For 15 crystals that contain zirconium, the minimum direct gaps were calculated with SCAN using VASP. The results are collected in the following table. Structural relaxation was carried out separately, with r2SCAN, before the present calculations. The mean atomic mass listed in the table is not a calculated result. It follows directly from the chemical formula.

```
crystal     structure  minimum direct gap (eV)  mean atomic mass (u)
ZrHfO4         I4_1/a                      4.9                  55.6
ZrHfO4         P4/nbm                      4.3                  55.6
ZrO2         fluorite                      4.3                  41.1
ZrO2           P2_1/c                      4.2                  41.1
Zr3SiO8          Amm2                      4.1                  35.8
Zr2HfSiO8          Cm                      4.1                  43.1
ZrTiO4         P2_1/m                      4.0                  33.8
Zr3TiO8          Amm2                      3.3                  37.5
ZrHf2TiO8        Pmm2                      3.2                  52.0
ZrHfSiO6         P3m1                      2.9                  43.8
ZrTi2Pb3O9       Pmm2                      2.7                  63.5
ZrHfTi2O8        C222                      2.7                  41.1
Sr2ZrTiO6      P4/mmm                      2.6                  41.0
ZrGe2O6          Immm                      1.4                  36.9
Zr3Ni3Sb4       I-43d                      0.7                  93.7
```

ZrHfO4 (I4_1/a) shows the largest minimum direct gap, 4.9 eV, whereas Zr3Ni3Sb4 shows the smallest, 0.7 eV. No clear relation between the mean atomic mass and the minimum direct gap is apparent in this table. Although the mean atomic mass is almost identical for Zr3TiO8 and ZrGe2O6, at 37.5 u and 36.9 u, their minimum direct gap differs markedly: 3.3 eV against 1.4 eV.